The table below lists the defect formation energy and maximum shift of a host atom of 7 point defects in crystals that contain copper, all calculated with MACE-MPA-0 in MACE.

```
crystal       crystal structure                                                       defect  defect formation energy (eV)  max. shift of a host atom (Å)
MgAl4CuO8                 F-43m                                 Al vacancy, cell of 27 atoms                          10.7                           0.24
Al3CuPt                    P3m1                          Al-on-Pt antisite, cell of 30 atoms                           3.3                           0.15
ZnCu2SnSe2S2               Fmm2                                  S vacancy, cell of 31 atoms                           1.8                           0.71
Cu3Sn                  P6_3/mmc                                 Sn vacancy, cell of 23 atoms                           1.4                           0.13
Cu6AsP                   P4/mmm  As-on-Cu antisite (next to 4 As and 8 Cu), cell of 32 atoms                           1.1                           0.12
Cu3Se2                  P-42_1m                             O interstitial, cell of 31 atoms                          -0.2                           0.59
SrHfCu2Sb4                 P4mm                             O interstitial, cell of 33 atoms                          -2.4                           0.28
```

In the defect formation energy column the two ends are the Al vacancy in MgAl4CuO8 and the O interstitial in SrHfCu2Sb4: the Al vacancy in MgAl4CuO8 has the highest defect formation energy with 10.7 eV, and the O interstitial in SrHfCu2Sb4 the lowest defect formation energy with -2.4 eV. In this table the maximum shift of a host atom and the defect formation energy show no clear relation to each other. All defects here carry no charge. Their energies are given for atoms exchanged with the pure elements.